### Computed minimum direct gaps for a set of crystals that contain tin

The minimum direct gaps shown for these 9 crystals that contain tin are calculated values, obtained with RPBE+D3 in GPAW 26.7.0. The atomic positions and cell shapes were taken from PBE+D3(BJ) relaxations done beforehand. Mean atomic masses are fixed by the formula alone and are not outputs of the calculations.

```
crystal  structure  minimum direct gap (eV)  mean atomic mass (u)
SnCl4         P2/c                    2.386                    52
MgSnO2        P4mm                    2.013                    44
ZnSnO2        P4mm                    1.829                    54
SnO2        P6_3mc                    1.807                    50
SnS2        P6_3mc                    1.541                    61
CdSnO2        P4mm                    1.134                    66
SnSeS         P3m1                    1.024                    77
SnSe2    CdI2 type                    0.931                    92
SnSe2       P6_3mc                    0.622                    92
```

The largest minimum direct gap in the table belongs to SnCl4, at 2.386 eV, and the smallest minimum direct gap to SnSe2 (P6_3mc), at 0.622 eV. As a rule, though not without exceptions, the mean atomic mass is lower where the minimum direct gap is larger. The rule does not hold for every pair. SnCl4 has a larger minimum direct gap than MgSnO2 (2.386 eV against 2.013 eV), yet a higher mean atomic mass (52 u against 44 u). Down a group, the minimum direct gap declines at each step in this series: SnO2 1.807 eV, SnS2 1.541 eV, SnSe2 (P6_3mc) 0.622 eV.